## Results for crystals of three elements: minimum direct gaps

We calculated the minimum direct gaps of 10 crystals of three elements with LDA+SOC, using GPAW. The values are collected below. The crystal structures were relaxed beforehand with PBE+D3(BJ). The column for mean atomic mass is taken from the formula of each crystal rather than calculated.

```
crystal  structure  mean atomic mass (u)  minimum direct gap (eV)
MoTeSe      P6_3mc                100.84                     1.21
MoSeS           Pm                 68.99                     1.21
WMoS4        P-6m2                 68.01                     1.34
MoSeS       P6_3mc                 68.99                     1.53
HfSnS4       P-3m1                 70.91                     1.44
LaScTe3       P3m1                113.33                     0.85
WTeSe        P-6m2                130.14                     0.44
GaInSe2      P-6m2                 85.62                     0.17
ZnSnS2          Cm                 62.05                     1.22
SnSeS         C2/m                 76.58                     0.83
```

At the two ends of the minimum direct gap range are MoSeS (P6_3mc), with 1.53 eV, and GaInSe2, with 0.17 eV. The minimum direct gap mostly runs against the mean atomic mass. A crystal whose mean atomic mass is higher usually has a smaller minimum direct gap. An exception appears with MoSeS (P6_3mc), whose mean atomic mass of 68.99 u exceeds that of ZnSnS2 (62.05 u). Its minimum direct gap, 1.53 eV, is nevertheless larger than that of ZnSnS2, 1.22 eV. Crystals that contain sulfur (6 of them) average 1.26 eV in minimum direct gap, compared with 0.67 eV for the remaining entries.